### Crystals of space group P4/mmm, net spin moment per atom and density of states near the Fermi level from calculation

We report calculated net spin moment per atom and density of states near the Fermi level for 9 crystals of space group P4/mmm. Calculations used RPBE in VASP 6.6.1. All structures had been relaxed with PBEsol prior to these calculations.

| crystal | net moment per atom (μB) | DOS within 0.2 eV of the Fermi level (states/eV per atom) |
|---|---|---|
| FeCo6Pt | 1.6 | 1.12 |
| FeNi | 1.6 | 0.60 |
| FeNi6Pt | 0.8 | 1.21 |
| FePd6Pt | 0.6 | 1.12 |
| HfFe2W | 0.5 | 0.77 |
| CoCu3 | 0.4 | 0.71 |
| La2AlFeO6 | 0.2 | 0.26 |
| La2VAlO6 | 0.2 | 0.22 |
| La2AlRuO6 | 0.1 | 0.28 |

FeNi6Pt has the highest density of states near the Fermi level in the table (1.21 states/eV per atom), and La2VAlO6 has the lowest density of states near the Fermi level (0.22 states/eV per atom). The data show a general trend of net spin moment per atom rising with density of states near the Fermi level. FePd6Pt deviates from this trend: its density of states near the Fermi level (1.12 states/eV per atom) exceeds that of FeNi (0.60 states/eV per atom), yet its net spin moment per atom (0.6 μB) is smaller than that of FeNi (1.6 μB). Crystals that contain platinum (3 in total) show a mean density of states near the Fermi level of 1.15 states/eV per atom, compared with 0.47 states/eV per atom for the others.